Crystals that contain antimony, computed effective hole mass, effective electron mass and band gap

For 8 crystals that contain antimony, the effective hole mass, effective electron mass and band gap were calculated with LDA using FLEUR. The results are collected in the following table. The geometries were not relaxed in these calculations but taken from an earlier relaxation with PBEsol.

<table>
<tr><th>crystal</th><th>structure</th><th>hole mass (mₑ)</th><th>electron mass (mₑ)</th><th>band gap (eV)</th></tr>
<tr><td>OsSb2</td><td>Pnnm</td><td>0.4</td><td>0.67</td><td>0.3</td></tr>
<tr><td>Li3Sb</td><td>Fm-3m</td><td>0.3</td><td>0.37</td><td>0.7</td></tr>
<tr><td>Ca2AlSbO6</td><td>Fm-3m</td><td>0.9</td><td>0.34</td><td>2.7</td></tr>
<tr><td>TaFeSb</td><td>half-Heusler</td><td>0.9</td><td>0.33</td><td>0.8</td></tr>
<tr><td>TaSbN2O</td><td>Fmmm</td><td>0.1</td><td>0.21</td><td>0.3</td></tr>
<tr><td>Ca3SbN</td><td>Pm-3m</td><td>0.1</td><td>0.13</td><td>0.3</td></tr>
<tr><td>Al3SbAs2</td><td>P3m1</td><td>0.2</td><td>0.09</td><td>0.6</td></tr>
<tr><td>Na3Sb</td><td>Fm-3m</td><td>0.1</td><td>0.04</td><td>0.4</td></tr>
</table>

In most cases, a crystal with a larger band gap also has a larger effective hole mass. The tendency does not hold for Al3SbAs2 and OsSb2. Although the band gap of Al3SbAs2 is larger (0.6 eV, compared with 0.3 eV), its effective hole mass of 0.2 mₑ is smaller than the 0.4 mₑ of OsSb2.

The band gaps from LDA should be read with the usual reservation that they are typically smaller than those measured.